## Calculated lattice parameter a, band gap, density and minimum optical phonon frequency of crystals of space group P-3m1 that contain arsenic

For 6 crystals of space group P-3m1 that contain arsenic, the lattice parameter a, band gap, density and minimum optical phonon frequency given below were obtained from r2SCAN calculations performed with the unnamed plane-wave code.

\begin{tabular}{lrrrr}
\hline
crystal & a (Å) & band gap (eV) & density (g/cm³) & min. optical phonon at Γ (cm⁻¹) \\
\hline
SrCa2As2 & 4.8107 & 1.9 & 3.4 & 97.98 \\
BaCd2As2 & 4.5462 & 0.7 & 6.1 & 57.14 \\
SrCd2As2 & 4.4769 & 0.7 & 5.9 & 61.57 \\
Mg3As2 & 4.2606 & 1.4 & 3.5 & 112.82 \\
GaIn2SbAs2 & 3.9677 & 0.0 & 6.8 & 49.62 \\
MgBe2As2 & 3.7794 & 0.9 & 4.0 & 104.15 \\
\hline
\end{tabular}

The band gap is largest for SrCa2As2 (1.9 eV) and smallest for GaIn2SbAs2 (0.0 eV). In general, a larger band gap is accompanied by a lower density.